**Summary of mean nearest-neighbour distance and density in crystals that contain potassium**

For 10 crystals that contain potassium, we calculated the mean nearest-neighbour distance and density with PET-OMat-S, using UPET 0.3.1, and collect the results here. Unlike the other columns, the mean atomic mass follows directly from the formula. Whether every one of these crystals can actually be made is not settled by such calculations. Some of them exist only on paper.

```
crystal    structure  mean nearest-neighbour distance (Å)  mean atomic mass (u)  density (g/cm³)
K6SeS2        I4/mmm                                3.261                  42.0             1.93
KSb           P2_1/c                                3.243                  80.4             3.34
K5Br2N        P4/mmm                                3.165                  46.2             2.20
K2Mg3Ga3         R3m                                3.101                  45.0             3.12
K6ZnSe4       P6_3mc                                2.973                  56.0             2.79
K2NaSbCl6      Fm-3m                                2.891                  43.6             2.31
K3BrO          Pm-3m                                2.858                  42.6             2.41
KAgO          I4/mmm                                2.288                  54.3             3.92
K2MgHfO4        C2/m                                2.266                  43.1             5.14
K2TaNbO6       Fm-3m                                2.183                  44.8             5.64
```

In this set, the mean nearest-neighbour distance is largest for K6SeS2 (3.261 Å) and smallest for K2TaNbO6 (2.183 Å). Broadly, a higher density goes with a smaller mean nearest-neighbour distance in this set. Despite a density of 3.34 g/cm³, higher than the 2.31 g/cm³ of K2NaSbCl6, KSb has a mean nearest-neighbour distance of 3.243 Å, which is larger than the 2.891 Å of K2NaSbCl6.